Listed here are 8 crystals that contain bismuth together with their formation energy, density and mean nearest-neighbour distance, as calculated in CP2K at the LDA level. No calculation is needed for the mean atomic mass, which is determined by the formula.

| crystal | formation energy (eV/atom) | mean atomic mass (u) | density (g/cm³) | mean nearest-neighbour distance (Å) |
|---|---|---|---|---|
| Ni3Sn2Bi2 (C2/m) | -0.012 | 118.78 | 10.672 | 2.583 |
| In5TlBi6 (P-4m2) | 0.001 | 169.36 | 9.732 | 3.085 |
| TlBiS2 (P6_3/mmc) | -0.462 | 119.37 | 7.786 | 2.885 |
| GeBi2Sb2Te7 (P3m1) | -0.146 | 135.61 | 7.256 | 3.017 |
| Sc6InBiN8 (C2/m) | -1.620 | 44.10 | 6.246 | 2.199 |
| Al2BiAs (P3m1) | -0.177 | 84.47 | 5.324 | 2.531 |
| Cs2AgBiBr6 (P4/mmm) | -1.362 | 106.21 | 5.106 | 2.947 |
| Ca6SiBiN2 (Fm-3m) | -1.019 | 50.55 | 3.903 | 2.575 |

Where the formation energy is higher, the mean atomic mass is usually higher too, although the relation is not strict. Compare Ni3Sn2Bi2 and TlBiS2: the formation energy is higher for Ni3Sn2Bi2 (-0.012 eV/atom as opposed to -0.462 eV/atom), yet the mean atomic mass of Ni3Sn2Bi2 is lower, at 118.78 u against 119.37 u. Of the crystals listed, In5TlBi6 has the highest formation energy (0.001 eV/atom) and Sc6InBiN8 the lowest (-1.620 eV/atom).